# Films that contain hafnium compared by electron affinity and minimum direct gap

Here we give calculated electron affinity and minimum direct gap for 6 films that contain hafnium. All values come from vdW-DF-cx runs in SIESTA 5.4.2. Structural relaxation was done separately, with PBEsol.

| crystal | crystal structure | film | electron affinity (eV) | minimum direct gap (eV) |
|---|---|---|---|---|
| Hf2TiSi3C6(11-20) | – | 10 Å, Ti at the surface | 3.308 | 0.78 |
| HfSiO4(110) | F-43m | 11.6 Å | 4.385 | 0.89 |
| HfSiC2(11-20) | – | 10 Å, Hf at the surface | 2.740 | 0.96 |
| HfTiO4(010) | P2_12_12 | 7.6 Å | 3.727 | 2.62 |
| ZrHfO4(110) | I4_1/a | 3.6 Å | 2.367 | 3.73 |
| HfO2(100) | P4_2/nmc | 3.6 Å | 2.129 | 3.94 |

In this set, the minimum direct gap is largest for HfO2(100) (3.94 eV) and smallest for Hf2TiSi3C6(11-20) (0.78 eV). Crystals with a larger electron affinity tend to have a smaller minimum direct gap. Compare HfSiO4(110) and Hf2TiSi3C6(11-20): HfSiO4(110) has the larger electron affinity, 4.385 eV against 3.308 eV, yet its minimum direct gap of 0.89 eV is larger than the 0.78 eV found for Hf2TiSi3C6(11-20).